Here we summarize PBEsol calculations in VASP of the maximum atomic spin moment and density of states near the Fermi level for 9 point defects in crystals that contain cobalt.

```
crystal     crystal structure                               defect  max. spin moment of an atom (μB)  DOS within 0.4 eV of the Fermi level (states/eV per atom)
TaCo2             cubic Laves            V-doped, cell of 24 atoms                              0.46                                                        1.4
TiCo2Sn               Heusler           Al-doped, cell of 32 atoms                              0.98                                                        0.6
CoRu                     P3m1                             6.25% Ni                              1.40                                                        1.2
Co3Ag3Sb2                P4mm                               25% Sn                              1.56                                                        0.9
AlCoCu2                  R-3m         Al vacancy, cell of 35 atoms                              1.59                                                        0.7
CoNiCu                   P3m1  Co-on-Ni antisite, cell of 27 atoms                              1.64                                                        1.0
Co5Pd                  P4/mmm                               10% Cu                              1.72                                                        1.0
AlCo                CsCl type           Cr-doped, cell of 32 atoms                              2.00                                                        0.6
FeCo3Ni3Pt               Pmm2                             16.7% Ir                              2.72                                                        1.2
```

The maximum atomic spin moment is largest for FeCo3Ni3Pt with 16.7% Ir, with 2.72 μB, and smallest for V-doped TaCo2, with 0.46 μB. The maximum atomic spin moment and the density of states near the Fermi level do not show any clear connection across these crystals.